A table of density and mean nearest-neighbour distance for crystals that contain sulfur

Here we present density and mean nearest-neighbour distance for 14 crystals that contain sulfur, all calculated with PET-OMAD-S in UPET.

```
crystal,density (g/cm³),mean nearest-neighbour distance (Å)
LiBS2 (R3m),2.29,1.96
Ca4S3O (Pm-3m),2.76,2.74
LiGaS2 (R3m),2.98,2.25
MgZnCdS3 (C222_1),3.75,2.40
Mg3Zn2HgSe2S4 (Cm),4.18,2.42
Mg3BeHg3S7 (R3m),4.80,2.39
Zn2Cd2HgS5 (Cm),5.30,2.40
Zn3CdTe2SeS (Cm),5.46,2.47
Y3PbS4 (Pm-3m),5.76,2.79
ScTlS2 (P6_3/mmc),5.87,2.71
Sn2TeS (P4/mmm),5.94,3.02
Sn3Se2S (Immm),5.95,2.91
Cd2Hg3Se2S3 (R3m),6.79,2.56
Pb2TeS (P4/mmm),7.95,3.10
```

In this set, the mean nearest-neighbour distance spans 1.96 Å (LiBS2) to 3.10 Å (Pb2TeS). The density and the mean nearest-neighbour distance broadly rise together: where the density is higher, the mean nearest-neighbour distance is mostly larger. Compare Zn2Cd2HgS5 and Ca4S3O: the density is higher for Zn2Cd2HgS5 (5.30 g/cm³ against 2.76 g/cm³), while the mean nearest-neighbour distance of Zn2Cd2HgS5 is smaller (2.40 Å against 2.74 Å). Another counterexample comes from Cd2Hg3Se2S3 and Y3PbS4. Although Cd2Hg3Se2S3 shows the higher density of the two, at 6.79 g/cm³ against 5.76 g/cm³, its mean nearest-neighbour distance is smaller, with 2.56 Å for Cd2Hg3Se2S3 and 2.79 Å for Y3PbS4.